## Calculated Debye temperature and density of crystals of space group Imm2 that contain oxygen

The following table gives 8 crystals of space group Imm2 that contain oxygen together with their Debye temperature and density, as obtained from PBEsol calculations run in the unnamed code.

| crystal | elastic Debye temperature (K) | density (g/cm³) |
|---|---|---|
| CsRbO2 | 129.0 | 4.4 |
| CsRb5O6 | 183.7 | 4.1 |
| BaSrCa2Sb2O | 248.3 | 4.6 |
| MgZn4S4O | 365.0 | 4.0 |
| MgZn4S3O2 | 372.8 | 4.3 |
| Mg2Zn2SiSnO8 | 530.4 | 5.1 |
| HfSiGeSnO8 | 619.4 | 7.0 |
| ZnSiO3 | 671.4 | 5.4 |

Of all the crystals in the table, ZnSiO3 has the highest Debye temperature, at 671.4 K, and CsRbO2 the lowest Debye temperature, at 129.0 K. If you sort the table by Debye temperature, you will find that a higher Debye temperature generally means a higher density.

MgZn4S4O and CsRbO2 are an example that does not fit. Although the Debye temperature of MgZn4S4O is higher (365.0 K, versus 129.0 K for CsRbO2), its density is lower (4.0 g/cm³, versus 4.4 g/cm³). Another exception is found with MgZn4S3O2 and BaSrCa2Sb2O. MgZn4S3O2 has the higher Debye temperature of the two (372.8 K against 248.3 K), yet its density is lower than that of BaSrCa2Sb2O (4.3 g/cm³ against 4.6 g/cm³). Averaged over the 3 crystals that contain silicon, the Debye temperature is 607.1 K. For the remaining crystals the average is 259.8 K. Not every crystal in this list is necessarily one that can be made. Calculations of this kind cannot settle that question, and some of the crystals exist only on paper.